# Computed volume per atom and density of crystals that contain carbon

The following table gives the volume per atom and density for 13 crystals that contain carbon. These values come from PBE calculations carried out in the unnamed code. Mean atomic masses are obtained from the formula and are not results of the calculations.

```
crystal            volume per atom (Å³)  density (g/cm³)  mean atomic mass (u)
B2C (P-6m2)                        6.62              2.8                 11.21
BeC3 (R-3m)                       12.42              1.5                 11.26
BC (Pmmm)                          6.27              3.0                 11.41
SiC2 (rutile)                     10.15              2.8                 17.37
Si2C3 (P6/mmm)                    12.22              2.5                 18.44
Al3C (I4/mmm)                     13.49              2.9                 23.24
C3BrN (R-3c)                      10.46              4.1                 25.99
Zr3TiC4 (P4/mmm)                  12.41              6.2                 46.20
SbC2 (I4/mmm)                     17.95              4.5                 48.59
Zr2C (P6/mmm)                     16.41              6.6                 64.82
Nb3C (Fm-3m)                      14.86              8.1                 72.68
Pd3C (Cu3Au type)                 13.64             10.1                 82.82
HfC (R-3m)                        12.57             12.6                 95.25
```

Where the volume per atom is larger, the mean atomic mass is usually higher too. The trend does not hold for SbC2 and HfC. Although the volume per atom of SbC2 is larger (17.95 Å³ compared with 12.57 Å³), its mean atomic mass is lower, at 48.59 u against 95.25 u. Although their volume per atom is almost equal, at 13.49 Å³ for Al3C and 13.64 Å³ for Pd3C, the two differ clearly in mean atomic mass: 23.24 u against 82.82 u. The volume per atom spans from 6.27 Å³ for BC to 17.95 Å³ for SbC2.